Using the unnamed code with PBEsol, the c/a ratio, volume per atom and shortest interatomic distance were calculated for 9 crystals of two elements, and the results are gathered in the table.

| crystal | structure | c/a | volume per atom (Å³) | shortest distance (Å) |
|---|---|---|---|---|
| TaCo3 | R-3m | 3.63 | 11.6 | 2.40 |
| Mg2Si | P4/nmm | 1.67 | 19.7 | 2.67 |
| GeSe2 | I-42d | 1.66 | 26.8 | 2.38 |
| BeO | wurtzite | 1.62 | 6.9 | 1.64 |
| CoPt | P4/mmm | 1.38 | 12.9 | 2.62 |
| BiRh | NiAs type | 1.37 | 20.6 | 2.76 |
| IrGe4 | P3_121 | 1.26 | 17.3 | 2.52 |
| TaN | P6/mmm | 0.56 | 11.3 | 2.09 |
| WO2 | rutile | 0.54 | 10.9 | 1.96 |

Of all entries, GeSe2 shows the largest volume per atom, 26.8 Å³, and BeO the smallest, 6.9 Å³. Broadly, crystals with a larger volume per atom also tend to have a larger shortest interatomic distance. Not every crystal follows this pattern. Compare GeSe2 and CoPt, whose volume per atom values are 26.8 Å³ and 12.9 Å³, respectively. Although the volume per atom of GeSe2 is larger, its shortest interatomic distance (2.38 Å) is smaller than that of CoPt (2.62 Å).